Densities of states near the Fermi level of crystals that contain titanium

For 10 crystals that contain titanium, the densities of states near the Fermi level were computed at the rVV10 level with Quantum ESPRESSO. The results are collected in the table. The crystal structures were relaxed beforehand with PBE. The mean atomic mass is not a result of the calculations but follows directly from the formula.

```
crystal           mean atomic mass (u)  DOS within 0.2 eV of the Fermi level (states/eV per atom)
TiTaW2Si4 (Pmm2)                 88.60                                                      0.445
TiNbW2Si4 (Pmm2)                 77.60                                                      0.462
ZrTiW2Si4 (Pmm2)                 77.39                                                      0.455
TiVW2Si4 (Pmm2)                  72.35                                                      0.557
Ti3AlSi (Pm-3m)                  39.73                                                      0.846
Zr2Ti3N5 (C2/m)                  39.61                                                      0.425
Ti2NbN3 (Immm)                   38.44                                                      0.433
Ti3AlC (Pm-3m)                   36.52                                                      0.606
Ti3AlB (Pm-3m)                   36.28                                                      0.615
TiC (P6_3/mmc)                   29.94                                                      0.127
```

No systematic connection is found between the mean atomic mass and the density of states near the Fermi level of the crystals listed. Of all entries, the density of states near the Fermi level is highest for Ti3AlSi (0.846 states/eV per atom) and lowest for TiC (0.127 states/eV per atom).